This table covers 10 crystals that contain copper. It shows degree of spin polarisation near the Fermi level and net spin moment per atom. These were computed with WC, using FLEUR. The atomic positions and cells were first relaxed with r2SCAN. Mean atomic mass comes from the formula alone. No calculation is needed.

```
crystal	mean atomic mass (u)	degree of spin polarisation (%)	net moment per atom (μB)
CoCu (NiAs type)	61.2	63.47	0.8
CoCu (CsCl type)	61.2	66.10	0.7
Ti2Nb2Cu5Ag (P4mm)	70.7	0.99	0.0
Ti2Ta2Cu5Ag (P4mm)	88.3	1.25	0.0
TiCu7 (Fm-3m)	61.6	53.12	0.1
VCu3 (P6_3/mmc)	60.4	9.92	0.4
Ti2Cu5AgMo2 (P4mm)	71.3	1.40	0.0
Ti2Cu5AgW2 (P4mm)	88.9	1.69	0.0
MnCu3 (Cu3Au type)	61.4	65.02	1.0
MnCu2Sn (Cmcm)	75.2	25.89	0.9
```

Crystals with a larger net spin moment per atom mostly have a higher degree of spin polarisation near the Fermi level as well. The tendency does not hold for MnCu2Sn and CoCu (CsCl type). The net spin moment per atom is 0.9 μB for MnCu2Sn and 0.7 μB for CoCu (CsCl type). The degree of spin polarisation near the Fermi level is 25.89 % for MnCu2Sn and 66.10 % for CoCu (CsCl type), so lower for MnCu2Sn. The degree of spin polarisation near the Fermi level ranges from 0.99 % for Ti2Nb2Cu5Ag to 66.10 % for CoCu (CsCl type). The mean degree of spin polarisation near the Fermi level is 1.33 % for the 4 crystals that contain silver, and 47.25 % for the others.